**Band gap, bulk modulus and mean nearest-neighbour distance across crystals of space group Cm**

Let me start with what is in the table: 9 crystals of space group Cm and their band gap, bulk modulus and mean nearest-neighbour distance, each value from a VASP 6.6.1 calculation with PBEsol. Here the method is PBEsol, and its band gaps are usually smaller than measured ones.

<table>
<tr><th>crystal</th><th>band gap (eV)</th><th>bulk modulus (GPa)</th><th>mean nearest-neighbour distance (Å)</th></tr>
<tr><td>Lu2NbAlO7</td><td>4.11</td><td>127.27</td><td>1.88</td></tr>
<tr><td>ScGa3N4</td><td>2.14</td><td>171.51</td><td>1.96</td></tr>
<tr><td>Al4As2PN</td><td>0.15</td><td>86.07</td><td>2.17</td></tr>
<tr><td>In2CdSnAsP3</td><td>0.23</td><td>62.87</td><td>2.54</td></tr>
<tr><td>Hg2SeS</td><td>0.00</td><td>54.46</td><td>2.58</td></tr>
<tr><td>Cd3TeSeS</td><td>0.43</td><td>50.90</td><td>2.59</td></tr>
<tr><td>MgCd2HgSe4</td><td>0.52</td><td>50.70</td><td>2.61</td></tr>
<tr><td>Na2HgSnSe3S</td><td>0.30</td><td>27.18</td><td>2.61</td></tr>
<tr><td>Al2CdSnSb4</td><td>0.00</td><td>47.04</td><td>2.70</td></tr>
</table>

Most of the time, the crystal with the higher bulk modulus is the one with the smaller mean nearest-neighbour distance. Take ScGa3N4 and Lu2NbAlO7, though. The bulk modulus of ScGa3N4 is higher, 171.51 GPa to 127.27 GPa, but its mean nearest-neighbour distance, at 1.96 Å, is larger than the 1.88 Å of Lu2NbAlO7. On average, the 4 crystals that contain selenium come to a bulk modulus of 45.81 GPa, while the remaining crystals average 98.95 GPa.